Listed below are 6 crystals of space group C2 together with their formation energy and mean nearest-neighbour distance, as calculated with PBEsol in GPAW 26.7.0.

```
crystal     formation energy (eV/atom)  mean nearest-neighbour distance (Å)
Sc2In2P3F3                      -1.683                                 2.26
LaYNb2O8                        -3.241                                 1.95
TaGaAs                          -0.314                                 2.61
TaInAs                          -0.037                                 2.66
TaSi5Ge6                         0.300                                 2.42
TaAlAs                          -0.304                                 2.63
```

The formation energy spans a range from -3.241 eV/atom for LaYNb2O8 to 0.300 eV/atom for TaSi5Ge6. On the whole, the mean nearest-neighbour distance is larger in crystals whose formation energy is higher, although not in every case. The tendency breaks down for TaSi5Ge6 and TaAlAs: TaSi5Ge6 has the higher formation energy of the two (0.300 eV/atom against -0.304 eV/atom), yet its mean nearest-neighbour distance (2.42 Å) is smaller than that of TaAlAs (2.63 Å).